Values of density of states near the Fermi level, surface energy and work function for 14 films with (010) faces are given below. They were calculated with GPAW at the r2SCAN level.

| crystal | crystal structure | film | DOS within 0.2 eV of the Fermi level (states/eV per atom) | surface energy (J/m²) | work function (eV) |
|---|---|---|---|---|---|
| Si2GeSnC2(010) | Cm | 5.1 Å | 0.34 | 1.51 | 5.090 |
| NiPdSi2(010) | Pmn2_1 | 10.7 Å | 0.30 | 1.76 | 4.794 |
| TiPtGe2(010) | Pmc2_1 | 6.4 Å | 0.54 | 1.41 | 4.794 |
| NbW(010) | Cmme | 6.8 Å | 0.93 | 2.94 | 4.740 |
| NbW3(010) | Cmmm | 4.5 Å | 0.88 | 3.11 | 4.577 |
| PdIrGe2(010) | Pmc2_1 | 6.2 Å | 0.29 | 1.60 | 4.393 |
| NiPdSiGe(010) | Pmc2_1 | 5.9 Å | 0.49 | 1.67 | 4.272 |
| YNiC2(010) | Amm2 | 9.0 Å | 0.40 | 2.28 | 4.249 |
| TiNiGe2(010) | Pmn2_1 | 11.5 Å | 0.50 | 1.16 | 4.051 |
| TaNbC2(010) | C2/m | 7.9 Å | 0.44 | 3.36 | 3.802 |
| Ti2Mo2CN(010) | Imm2 | 8.4 Å | 0.77 | 2.06 | 3.792 |
| Ti3MoN2(010) | Imm2 | 4.1 Å | 0.89 | 1.93 | 3.300 |
| ZrHf4N5(010) | Immm | 9.0 Å | 0.42 | 1.70 | 2.104 |
| BaN2(010) | C2/c | 6.5 Å | 0.54 | 0.63 | 1.816 |

For NbW(010) the density of states near the Fermi level is 0.93 states/eV per atom, the highest value here. For PdIrGe2(010) it is 0.29 states/eV per atom, the lowest value. No clear link between the density of states near the Fermi level and the surface energy is seen here.